Data memo: distance to the site's neighbours, maximum gap near the Fermi level and change in volume per atom of gallium-doped crystals

For each of 11 gallium-doped crystals, the distance to the site's neighbours, maximum gap near the Fermi level and change in volume per atom were calculated with PBE using VASP and are given in the table below.

```
crystal    crystal structure                                                                 defect  mean distance to neighbours (Å)  max. gap near the Fermi level (eV)  change in volume (%)
Zn6Te5S                   Cm                                             Ga-doped, cell of 36 atoms                             2.78                               0.412                 1.129
MnS                     R-3m                                             Ga-doped, cell of 28 atoms                             2.60                               0.449                 0.414
MgZn2CdS4                R3m                                             Ga-doped, cell of 32 atoms                             2.48                               1.247                 1.406
MgGeP2                 I-42d                                             Ga-doped, cell of 32 atoms                             2.43                               0.999                -0.513
Al4AsP3                  R3m                                             Ga-doped, cell of 32 atoms                             2.40                               1.374                 0.025
SnC                 wurtzite  Ga-doped, −0.75% biaxial strain in the (0001) plane, cell of 36 atoms                             2.09                               0.862                -0.384
SnF2                P4_12_12                                             Ga-doped, cell of 24 atoms                             2.01                               1.408                -1.727
SiGeSn2O8               Cmmm                                             Ga-doped, cell of 24 atoms                             2.01                               1.462                -1.878
AlInCdO4                Imma                                             Ga-doped, cell of 28 atoms                             1.98                               1.310                -1.182
Ge3N4                  I-43d                                             Ga-doped, cell of 28 atoms                             1.93                               1.483                 0.897
CaSnF6                   R-3                                             Ga-doped, cell of 32 atoms                             1.92                               5.151                -0.451
```

Sorting by distance to the site's neighbours shows a tendency: a larger distance to the site's neighbours is usually paired with a smaller maximum gap near the Fermi level. One exception is Ga-doped MgZn2CdS4 against Ga-doped SnC: Ga-doped MgZn2CdS4 has the larger distance to the site's neighbours (2.48 Å against 2.09 Å), yet its maximum gap near the Fermi level is larger (1.247 eV against 0.862 eV).

The 3 crystals that contain sulfur have a mean distance to the site's neighbours of 2.62 Å. The others average 2.10 Å. The distance to the site's neighbours ranges from 1.92 Å for Ga-doped CaSnF6 to 2.78 Å for Ga-doped Zn6Te5S.